Calculations with PBE in VASP supplied the volume per atom and density shown below for 14 crystals that contain sodium. The mean atomic mass requires no calculation beyond the formula itself.

| crystal | structure | volume per atom (Å³) | density (g/cm³) | mean atomic mass (u) |
|---|---|---|---|---|
| RbNaPt6 | P4/mmm | 17.6 | 15.13 | 159.87 |
| NaIr | CsCl type | 16.9 | 10.57 | 107.61 |
| Na2Hg2Se3 | R-3m | 28.5 | 5.70 | 97.72 |
| NaWF2 | P6/mmm | 19.5 | 5.20 | 61.21 |
| NaSe3 | Cu3Au type | 21.4 | 5.03 | 64.98 |
| Na2Bi | P6/mmm | 28.4 | 4.98 | 84.99 |
| Na2Ru | P4/nmm | 21.6 | 3.77 | 49.02 |
| NaAg2I3 | R-3m | 52.6 | 3.26 | 103.24 |
| NaScTe2 | Cmmm | 56.1 | 2.39 | 80.79 |
| Na4AgS3 | P2/m | 31.1 | 1.98 | 37.00 |
| Cs2Na | I4/mmm | 83.8 | 1.91 | 96.27 |
| Na2Sr | I4/mmm | 42.8 | 1.73 | 44.53 |
| K3NaTe2 | R-3m | 67.9 | 1.61 | 65.91 |
| NaLi2 | P-6m2 | 25.7 | 0.80 | 12.29 |

There is a general tendency for the density to be lower in crystals with a larger volume per atom. Compared with NaLi2, NaAg2I3 has the larger volume per atom (52.6 Å³ against 25.7 Å³) and yet the higher density (3.26 g/cm³ against 0.80 g/cm³). Although NaAg2I3 has the larger volume per atom, it is the denser of the two because its atoms are heavier on average, at 103.24 u against 12.29 u for NaLi2. Density is mean atomic mass divided by volume per atom, so this accounts for the difference. In this table the highest density belongs to RbNaPt6 (15.13 g/cm³) and the lowest to NaLi2 (0.80 g/cm³).